The band gaps of 14 crystals that contain oxygen were computed in Quantum ESPRESSO at the TPSS level and are listed here. The geometries used here were relaxed with r2SCAN in an earlier step. Of the quantities shown, the mean atomic mass is the one set by the formula alone.

| crystal | band gap (eV) | mean atomic mass (u) |
|---|---|---|
| LaNbO3 (cubic perovskite) | 0.00 | 55.96 |
| SrZrAl2O6 (P4/mmm) | 1.86 | 32.88 |
| BaO (rock salt) | 2.15 | 76.66 |
| KTaO3 (cubic perovskite) | 2.32 | 53.61 |
| TiSiN2O (Cc) | 2.66 | 23.99 |
| La2ScAlO6 (P4/mmm) | 3.02 | 44.58 |
| NaLaHf2O6 (Fm-3m) | 3.34 | 61.49 |
| BaZrO3 (cubic perovskite) | 3.37 | 55.31 |
| Sr2ZrO4 (I4/mmm) | 3.40 | 47.21 |
| ZrTiSi2O8 (P321) | 3.92 | 26.94 |
| ZrTiSi2O8 (P3) | 4.47 | 26.94 |
| Li6BrClO2 (P4/mmm) | 4.83 | 18.90 |
| SiO2 (P6_222) | 6.21 | 20.03 |
| B2O3 (Cmc2_1) | 8.92 | 13.92 |

In most pairs, the crystal with the higher mean atomic mass has the smaller band gap. Compare NaLaHf2O6 with SrZrAl2O6: the mean atomic mass is 61.49 u against 32.88 u, while the band gap is 3.34 eV against 1.86 eV, so NaLaHf2O6 has the larger band gap despite the higher mean atomic mass. Likewise, the mean atomic mass of Sr2ZrO4 is higher than that of TiSiN2O, 47.21 u against 23.99 u, yet the band gap of Sr2ZrO4 is larger, 3.40 eV against 2.66 eV.